Below are the distance to the site's neighbours and change in volume per atom for 7 point defects in crystals that contain nitrogen. All values were calculated with MACE-MPA-0 using MACE 0.3.16.

```
crystal       crystal structure                      defect  mean distance to neighbours (Å)  change in volume (%)
InN                    wurtzite  Al-doped, cell of 36 atoms                             1.95                  -2.4
ScAlGa2In2N6                 Cm   C-doped, cell of 36 atoms                             2.12                   0.5
TaWCN                      Pmm2   B-doped, cell of 32 atoms                             2.21                   0.6
Ge2SiN4                     R3m  Al-doped, cell of 28 atoms                             2.01                   0.7
Al2Ga2AsN3                 P3m1  Cd-doped, cell of 32 atoms                             2.21                   1.9
Sc2InN3                   P-3m1  Si-doped, cell of 24 atoms                             2.48                   6.1
Zr4HfN5                    R-3m                      25% Sn                             3.10                  19.5
```

In most cases, a crystal with a larger change in volume per atom also has a larger distance to the site's neighbours. Compare Al-doped Ge2SiN4 with C-doped ScAlGa2In2N6. The change in volume per atom of Al-doped Ge2SiN4 is larger (0.7 % against 0.5 %), while its distance to the site's neighbours is smaller (2.01 Å against 2.12 Å). Looking at the distance to the site's neighbours column, the largest value belongs to Zr4HfN5 with 25% Sn (3.10 Å) and the smallest to Al-doped InN (1.95 Å).